Listed here are 20 crystals that contain selenium together with their volume per atom and minimum direct gap, each value having been calculated at the r2SCAN level in VASP 6.6.1.

| crystal | volume per atom (Å³) | minimum direct gap (eV) |
|---|---|---|
| InCuSeS (P-4) | 22.827 | 0.233 |
| Cu2HgSiTe3Se (Cm) | 26.614 | 0.241 |
| Cd3HgSe4 (Pm) | 29.126 | 0.566 |
| Pb4Se3S (P4/mmm) | 28.817 | 0.619 |
| Na4Ag4Te2SeS (I4mm) | 23.114 | 0.650 |
| LiSbSe2 (P3m1) | 29.317 | 0.703 |
| Zn8TeSe3S4 (P3m1) | 21.797 | 0.757 |
| CsNa2CuSe2 (P4mm) | 31.508 | 0.886 |
| Mg2Hg2Te3Se (Fmm2) | 32.800 | 0.944 |
| Mg2Cd2TeSeS2 (Amm2) | 27.231 | 1.640 |
| SnSe2 (I-42d) | 32.425 | 1.684 |
| BaSe (CsCl type) | 31.476 | 1.839 |
| Mg2Cd2Te3Se (Fmm2) | 32.584 | 1.901 |
| Zn8Se5S3 (R3m) | 21.503 | 1.938 |
| Cs3AuSe (P6_3/mmc) | 55.369 | 2.122 |
| Sc2PbB2Se7 (R32) | 34.204 | 2.200 |
| Rb2SeBr6 (Fm-3m) | 33.306 | 2.285 |
| MgScSe2I (I-4m2) | 29.664 | 2.308 |
| Cs2SeBr6 (Fm-3m) | 35.715 | 2.360 |
| BaSe (rock salt) | 37.132 | 2.564 |

The minimum direct gap ranges from 0.233 eV for InCuSeS to 2.564 eV for BaSe (rock salt). A larger volume per atom is usually accompanied by a larger minimum direct gap in this table. Not every crystal fits. LiSbSe2 has a larger volume per atom than Zn8Se5S3 (29.317 Å³ against 21.503 Å³), but a smaller minimum direct gap (0.703 eV against 1.938 eV). A further counterexample is provided by Mg2Hg2Te3Se and MgScSe2I. Although the volume per atom of Mg2Hg2Te3Se is larger (32.800 Å³ against 29.664 Å³), its minimum direct gap is smaller, at 0.944 eV as opposed to 2.308 eV for MgScSe2I. For Zn8TeSe3S4 the volume per atom is 21.797 Å³ and for Zn8Se5S3 it is 21.503 Å³, nearly the same value, but the minimum direct gap is 0.757 eV for the former and 1.938 eV for the latter. A mean minimum direct gap of 0.453 eV is found for the 3 entries that contain copper, against 1.593 eV for the rest of the table.